This file holds mean nearest-neighbour distance, density and density of states near the Fermi level for 8 crystals of space group Imm2. The values come from PBEsol calculations run in CP2K 2026.2. The column for mean atomic mass is taken from the formula. No calculation was needed for it.

<table>
<tr><th>crystal</th><th>mean nearest-neighbour distance (Å)</th><th>density (g/cm³)</th><th>DOS within 0.2 eV of the Fermi level (states/eV per atom)</th><th>mean atomic mass (u)</th></tr>
<tr><td>ZrHfW2Mo2</td><td>2.82</td><td>12.8</td><td>0.481</td><td>138</td></tr>
<tr><td>Au2GeS3</td><td>2.35</td><td>7.2</td><td>0.268</td><td>94</td></tr>
<tr><td>Ge9Pb</td><td>2.52</td><td>5.6</td><td>0.080</td><td>86</td></tr>
<tr><td>TaNbN2</td><td>2.22</td><td>11.7</td><td>0.084</td><td>75</td></tr>
<tr><td>Nb2AsP</td><td>2.56</td><td>7.3</td><td>0.184</td><td>73</td></tr>
<tr><td>ZrSi2SnC2</td><td>2.08</td><td>5.1</td><td>0.515</td><td>48</td></tr>
<tr><td>CoPdRuSi6</td><td>2.33</td><td>5.6</td><td>0.216</td><td>48</td></tr>
<tr><td>Ti3MoN2</td><td>2.01</td><td>6.1</td><td>0.693</td><td>45</td></tr>
</table>

Among these crystals, the mean nearest-neighbour distance of ZrHfW2Mo2 is largest, at 2.82 Å. The mean nearest-neighbour distance of Ti3MoN2 is smallest, at 2.01 Å. As a rule of thumb, a larger mean nearest-neighbour distance comes with a higher mean atomic mass in this table. Some crystals do not follow it.

One exception is Nb2AsP. It has a larger mean nearest-neighbour distance than Au2GeS3 (2.56 Å against 2.35 Å), but its mean atomic mass is lower (73 u against 94 u). The mean nearest-neighbour distance is almost equal for Au2GeS3 and CoPdRuSi6, at 2.35 Å and 2.33 Å. The mean atomic mass is not: 94 u for Au2GeS3, 48 u for CoPdRuSi6.

These calculations do not show whether all of these crystals can be made. Some exist only on paper.